We calculated the volume per atom and band gap of 13 crystals of space group Cm that contain phosphorus. The method was PBEsol+D3, and the program was SIESTA. The results fill the table below.

| crystal | volume per atom (Å³) | band gap (eV) |
|---|---|---|
| AlGa4As4P | 22.3 | 1.081 |
| AlIn4AsP4 | 24.8 | 0.872 |
| Al6PN5 | 11.7 | 0.666 |
| Al6SbAs2P3 | 22.5 | 0.623 |
| Ga4InAs4P | 23.2 | 0.479 |
| GaInAsP | 24.0 | 0.435 |
| AlIn4SbP4 | 25.9 | 0.310 |
| Al2PN | 14.7 | 0.267 |
| In6SbAs2P3 | 27.6 | 0.000 |
| AlIn4BiP4 | 26.3 | 0.000 |
| In6PN5 | 16.9 | 0.000 |
| Ga6PN5 | 12.6 | 0.000 |
| Ga2PN | 15.4 | 0.000 |

The volume per atom and the band gap vary here without a clear connection. On average, the band gap is 0.582 eV for the 6 crystals that contain arsenic, and 0.178 eV for the others. By volume per atom, AlGa4As4P and Al6SbAs2P3 are almost twins, at 22.3 Å³ and 22.5 Å³. By band gap they are not. It is 1.081 eV for AlGa4As4P and 0.623 eV for Al6SbAs2P3.